## Computed effective electron mass, minimum direct gap and effective hole mass of some crystals of three elements

The table below lists the effective electron mass, minimum direct gap and effective hole mass of 10 crystals of three elements, as calculated with PBEsol+D3 in GPAW 26.7.0. The crystal structures had been relaxed beforehand with another method, r2SCAN+D3(BJ). The mean atomic mass needs no calculation of this kind, since it follows from the formula alone.

\begin{tabular}{lrrrrr}
\hline
crystal & structure & mean atomic mass (u) & electron mass (mₑ) & minimum direct gap (eV) & hole mass (mₑ) \\
\hline
BiBrO & Pnma & 101.6 & 0.56 & 2.77 & 1.047 \\
Hg2ICl & I4mm & 140.9 & 0.33 & 2.51 & 0.772 \\
ZnPS3 & C2/m & 38.5 & 0.28 & 2.44 & 0.630 \\
Al4Se3S & P3m1 & 47.1 & 0.57 & 2.02 & 0.493 \\
H16C11S2 & P-1 & 7.3 & 3.28 & 1.78 & 2.116 \\
In4SeS3 & P1 & 79.3 & 0.28 & 1.46 & 0.343 \\
BiTeI & P6\_3mc & 154.5 & 0.32 & 1.24 & 0.710 \\
Ga4Se3S & P3m1 & 68.5 & 0.16 & 0.89 & 0.284 \\
HgPbSe2 & R3m & 141.4 & 0.37 & 0.78 & 0.981 \\
GeSn2Se6 & P-31m & 87.1 & 0.30 & 0.70 & 0.382 \\
\hline
\end{tabular}

By and large, effective electron mass and effective hole mass rise together in this table, with a larger effective electron mass usually meaning a larger effective hole mass. An exception is Al4Se3S: its effective electron mass is larger than that of Hg2ICl (0.57 mₑ against 0.33 mₑ), yet its effective hole mass is smaller (0.493 mₑ against 0.772 mₑ).